A survey of lattice parameter c and c-axis product of resistivity and mean free path in crystals of space group I4/mcm

Using the unnamed code with r2SCAN, the lattice parameter c and c-axis product of resistivity and mean free path were calculated for 13 crystals of space group I4/mcm, and the results are gathered in the table.

\begin{tabular}{lrr}
\hline
crystal & c (Å) & c-axis product of resistivity and mean free path (×10⁻¹⁶ Ω m²) \\
\hline
CuIr2 & 4.320 & 5.881 \\
Hf2Si & 5.175 & 12.351 \\
Hf2Ni & 5.231 & 25.975 \\
Zr2Ni & 5.240 & 17.439 \\
Hf2Ge & 5.275 & 11.219 \\
Zr2Si & 5.299 & 11.971 \\
CoSn2 & 5.428 & 20.084 \\
Zr2Ga & 5.449 & 9.009 \\
Sc2Co & 5.620 & 24.293 \\
Na2Au & 5.623 & 9.004 \\
Zr2Ir & 5.778 & 14.208 \\
Na2In & 5.958 & 8.124 \\
Na2Li & 6.274 & 12.498 \\
\hline
\end{tabular}

Among these crystals, Hf2Ni has the largest c-axis product of resistivity and mean free path at 25.975 ×10⁻¹⁶ Ω m², while CuIr2 has the smallest at 5.881 ×10⁻¹⁶ Ω m². For these crystals, the lattice parameter c and the c-axis product of resistivity and mean free path appear to vary independently of each other. CoSn2 and Zr2Ga have nearly the same lattice parameter c (5.428 Å and 5.449 Å), yet their c-axis product of resistivity and mean free path values differ clearly, at 20.084 ×10⁻¹⁶ Ω m² and 9.009 ×10⁻¹⁶ Ω m².